**Band gap and density of crystals that contain carbon**

Collected below are 10 crystals that contain carbon and their band gap and density, each value the result of an r2SCAN+D3(BJ)-ATM calculation in the unnamed plane-wave code.

```
crystal          band gap (eV)  density (g/cm³)
Nb4CN3 (P-6m2)             0.0              8.0
NbSiC2 (P3m1)              0.0              4.9
Ti8C5 (R-3m)               0.0              4.6
ZrTaCN (P3m1)              0.0             10.4
HfTiCN (P3m1)              0.0              9.3
H2C7S6 (P-1)               1.2              2.0
H6C8O (P2_1)               3.0              1.4
H4CSN2 (Pmc2_1)            3.7              1.5
CO2 (P6_222)               7.1              3.0
H3CF (P2_1/c)              7.7              1.3
```

- The 4 crystals that contain hydrogen have a mean band gap of 3.9 eV, the others one of 1.2 eV.
- By and large, the higher the density, the smaller the band gap.
- The tendency has exceptions, among them CO2 and H6C8O. Although the density of CO2 is higher, at 3.0 g/cm³ against 1.4 g/cm³, its band gap is larger: 7.1 eV against 3.0 eV.